### Density of states near the Fermi level and density of crystals that contain niobium

Here are 9 crystals that contain niobium together with their density of states near the Fermi level and density. These values are calculated, not measured: the method is PBEsol, and the program is SIESTA.

```
crystal           structure  DOS within 0.2 eV of the Fermi level (states/eV per atom)  density (g/cm³)
HfNbO4                 R-3m                                                      0.972             8.91
TaNbNiMo3              Cmm2                                                      0.763            11.25
NbMoSiC                 R3m                                                      0.872             7.08
Nb2PC              P6_3/mmc                                                      0.321             7.10
BaNbO3     cubic perovskite                                                      0.240             6.79
TaNbCN                  R3m                                                      0.293            11.45
Ti3Nb2Cu5              P3m1                                                      0.952             7.47
HfTiNbN3               Imm2                                                      0.349             9.51
ZrNbNi2                  Pm                                                      1.096             8.28
```

If we sort by density, TaNbCN comes out on top with 11.45 g/cm³ and BaNbO3 ends up last with 6.79 g/cm³. Plotting density against density of states near the Fermi level for this table would show a scatter without a clear trend.